Calculated gap between filled and empty levels, substitution energy and distance to the site's neighbours of point defects in crystals that contain aluminium

For 6 point defects in crystals that contain aluminium, the gap between filled and empty levels, substitution energy and distance to the site's neighbours were calculated with r2SCAN+D3(BJ), using VASP, and are listed below.

\begin{tabular}{lrrrrr}
\hline
crystal & crystal structure & defect & gap between filled and empty levels (eV) & substitution energy (eV) & mean distance to neighbours (Å) \\
\hline
Al8Se7S & Pm & I-doped, cell of 32 atoms & 0.33 & 1.51 & 2.83 \\
ScAlSe3 & P3m1 & Pb-doped, cell of 35 atoms & 0.00 & 2.24 & 2.83 \\
Al4Se3S & P3m1 & Cd-doped, cell of 32 atoms & 0.00 & 1.56 & 2.61 \\
Mg2Al2Se5 & P-3m1 & In-doped, cell of 36 atoms & 1.57 & 0.81 & 2.58 \\
AlSe & P-6m2 & S-doped, cell of 32 atoms & 1.53 & -0.43 & 2.33 \\
AlClO & Pmmn & F-doped, cell of 24 atoms & 1.70 & 3.42 & 2.23 \\
\hline
\end{tabular}

Ordering the crystals by distance to the site's neighbours shows that the gap between filled and empty levels is generally smaller where the distance to the site's neighbours is larger. The tendency does not hold for I-doped Al8Se7S compared with Cd-doped Al4Se3S. Although the distance to the site's neighbours of I-doped Al8Se7S is larger, at 2.83 Å against 2.61 Å, its gap between filled and empty levels of 0.33 eV is larger than the 0.00 eV of Cd-doped Al4Se3S. Only neutral defects are considered. Atoms removed or added are exchanged with the pure elements.